Values of formation energy, mean nearest-neighbour distance and density for 11 crystals that contain copper. They were calculated in SevenNet with SevenNet-l3i5. Mean atomic mass does not depend on the calculations. The formula fixes it.

| crystal | structure | mean atomic mass (u) | formation energy (eV/atom) | mean nearest-neighbour distance (Å) | density (g/cm³) |
|---|---|---|---|---|---|
| CoCu | P2/m | 61.2 | 0.0969 | 2.44 | 8.9 |
| Cu2Te | Cmcm | 84.9 | 0.0861 | 2.51 | 6.6 |
| NiCu | P4/mmm | 61.1 | 0.0297 | 2.51 | 9.0 |
| Ga2Cu | P4/mmm | 67.7 | -0.0154 | 2.54 | 6.7 |
| Al3Cu | R-3m | 36.1 | -0.0614 | 2.66 | 4.0 |
| CuPt2 | CdI2 type | 151.2 | -0.1486 | 2.63 | 17.5 |
| TiAlCoCu | Pmm2 | 49.3 | -0.2257 | 2.45 | 6.2 |
| KCuAs | P6_3/mmc | 59.2 | -0.2290 | 2.76 | 3.9 |
| CrCuS2 | R3m | 44.9 | -0.5407 | 2.29 | 4.5 |
| Al4NiCu2Ir | Pmm2 | 60.7 | -0.5593 | 2.52 | 7.7 |
| Cr4FeCuS8 | F-43m | 41.7 | -0.6320 | 2.25 | 4.1 |

Density ranges from 3.9 g/cm³ for KCuAs to 17.5 g/cm³ for CuPt2. Mean atomic mass and density tend to rise together. Where the mean atomic mass is higher, the density is mostly higher.

An example that breaks the trend is Cu2Te, whose mean atomic mass of 84.9 u is higher than the 61.1 u of NiCu, but whose density of 6.6 g/cm³ is lower than the 9.0 g/cm³ of NiCu. Cu2Te: heavier atoms than NiCu, yet less dense. Cause: volume per atom 21.252 Å³ against 11.230 Å³. Makeability is not shown here. Some entries are crystals that exist only on paper.